### Films that contain silicon, calculated density of states near the Fermi level, work function and surface energy

SIESTA 5.4.2 calculations with revPBE gave the density of states near the Fermi level, work function and surface energy of the 7 films that contain silicon set out in the table.

```
crystal         crystal structure    film  DOS within 0.2 eV of the Fermi level (states/eV per atom)  work function (eV)  surface energy (J/m²)
TiSi(010)                    Cmmm  10.3 Å                                                      0.699               3.252                   1.11
Y2AlSi2Sn(010)               C2/m   6.2 Å                                                      0.529               3.362                   0.86
CaSi2(10-11)                 R-3m  16.1 Å                                                      0.375               3.633                   0.88
TiVSi4(010)                  Amm2   6.9 Å                                                      0.537               4.214                   1.70
HfNi2Si2(100)              I4/mmm   5.6 Å                                                      0.769               4.271                   2.23
ZrCo2Si2(100)              I4/mmm   3.7 Å                                                      0.951               4.300                   2.35
Pt2Si(101)                 I4/mmm   9.9 Å                                                      0.350               4.688                   1.25
```

There is a general tendency in the table for a higher surface energy to go with a larger work function, although it does not hold for every pair. It does not hold for HfNi2Si2(100) against Pt2Si(101): surface energy 2.23 J/m² against 1.25 J/m², but work function 4.271 eV against 4.688 eV, so the work function of HfNi2Si2(100) is smaller. Of the crystals listed, Pt2Si(101) has the largest work function, at 4.688 eV, whilst TiSi(010) has the smallest, at 3.252 eV.